What we had here were 20 crystals of space group Ima2, and for each of them we calculated the mean nearest-neighbour distance, formation energy and band gap with PBE, using VASP 6.6.1.

| crystal | mean nearest-neighbour distance (Å) | formation energy (eV/atom) | band gap (eV) |
|---|---|---|---|
| BaLi2Si4 | 2.6226 | -0.2044 | 0.88 |
| HfSiO4 | 1.7288 | -3.0241 | 4.49 |
| In2TeO | 2.4258 | -0.5656 | 0.85 |
| GaInTeSe | 2.7273 | -0.3879 | 0.00 |
| Na3LiBrCl3 | 2.5517 | -1.7327 | 4.31 |
| MgSnSb2 | 2.9888 | -0.0511 | 0.00 |
| MgSnTeSe | 2.7915 | -0.5641 | 0.17 |
| Zn2GeSnO6 | 1.8696 | -1.4441 | 1.74 |
| GaInSbP | 2.5556 | -0.1510 | 0.00 |
| MgSnN2 | 2.0338 | 0.0326 | 0.00 |
| SiGeO4 | 1.6591 | -2.1650 | 3.92 |
| Cs2BaSi4 | 2.8863 | -0.1092 | 1.16 |
| SiO2 | 1.6208 | -2.8051 | 5.61 |
| ZnCdTeSe | 2.6088 | -0.5297 | 0.33 |
| Al2SbP | 2.4746 | -0.3154 | 0.29 |
| Ba2ZnBiSb | 3.0698 | -0.8089 | 0.19 |
| BaNa2Si4 | 2.7120 | -0.1683 | 1.02 |
| AlCuPt | 2.4667 | -0.4684 | 0.00 |
| GaAlN2 | 1.9180 | -0.9225 | 2.61 |
| Ca2In2O5 | 2.1486 | -2.1322 | 1.01 |

Crystals whose formation energy was higher usually had a band gap that was smaller, with some exceptions. Cs2BaSi4 and MgSnTeSe were among the cases that broke the trend. With -0.1092 eV/atom, Cs2BaSi4 had a formation energy that was higher than the -0.5641 eV/atom of MgSnTeSe, and still its band gap of 1.16 eV was larger than the 0.17 eV of MgSnTeSe. Among the 6 crystals that contain oxygen, the average formation energy was -2.0227 eV/atom, against -0.4558 eV/atom among all the others.